Calculations with PBEsol in the unnamed plane-wave code gave the volume per atom and density of the 9 crystals of space group Cm listed here. The column for mean atomic mass was derived from the chemical formula, not calculated.

<table>
<tr><th>crystal</th><th>volume per atom (Å³)</th><th>mean atomic mass (u)</th><th>density (g/cm³)</th></tr>
<tr><td>Y3Ga2InN6</td><td>12.5</td><td>50.4</td><td>6.7</td></tr>
<tr><td>TiTaNb2O8</td><td>12.9</td><td>45.2</td><td>5.8</td></tr>
<tr><td>Al2CoPd6</td><td>14.0</td><td>83.5</td><td>9.9</td></tr>
<tr><td>In4Ni3Cu2Ag2Pd5</td><td>14.9</td><td>94.4</td><td>10.5</td></tr>
<tr><td>ZrHfV4</td><td>15.8</td><td>78.9</td><td>8.3</td></tr>
<tr><td>ZrHf3Cu2</td><td>18.4</td><td>125.6</td><td>11.4</td></tr>
<tr><td>Ge7C</td><td>19.7</td><td>65.1</td><td>5.5</td></tr>
<tr><td>Ga6SbAs2P3</td><td>22.2</td><td>65.2</td><td>4.9</td></tr>
<tr><td>Zn2CdTe2O</td><td>22.8</td><td>85.7</td><td>6.3</td></tr>
</table>

As a tendency, the density was higher for crystals with a higher mean atomic mass. One exception was Ga6SbAs2P3: its mean atomic mass was higher than that of Y3Ga2InN6 (65.2 u against 50.4 u), yet its density was lower (4.9 g/cm³ against 6.7 g/cm³). Ga6SbAs2P3 had heavier atoms than Y3Ga2InN6, yet it was less dense. The reason was the volume per atom, which was 22.2 Å³ for Ga6SbAs2P3 and 12.5 Å³ for Y3Ga2InN6. At 11.4 g/cm³, ZrHf3Cu2 showed the highest density of the table. Ga6SbAs2P3 showed the lowest density, at 4.9 g/cm³.

The calculations did not settle whether every crystal listed can be made. Some are known only on paper.